For 11 crystals that contain beryllium we calculated the density and volume per atom with PET-OMat-S, using UPET 0.3.1. The results are collected in the table below. Calculations of this kind do not show whether all of these crystals can be made, and some of them exist only on paper.

```
crystal     structure  density (g/cm³)  volume per atom (Å³)
BeO          P4_2/mnm            2.832                 7.332
ZnBe4Pd         F-43m            5.852                 9.829
Ti2MnBe       Heusler            5.091                13.022
BeAu2          I4/mmm           15.321                14.558
Be4CuAs3        P-6m2            4.567                14.742
BeGeAsP            Pm            4.093                19.023
Be2TeSe            Cm            4.676                19.940
BeCu2GeSe4        I-4            5.232                20.814
BeS2             Cccm            1.922                21.057
BeTe         wurtzite            4.988                22.738
BeCd2Se2S        Imm2            4.937                23.760
```

The data show no consistent trend linking the density to the volume per atom. The density follows directly from two quantities, the mean atomic mass and the volume per atom: their ratio, in u per Å³, multiplied by 1.6605 gives the value in g/cm³. Averaged over the 3 crystals that contain selenium, the volume per atom is 21.505 Å³. For the other crystals the mean is 15.288 Å³.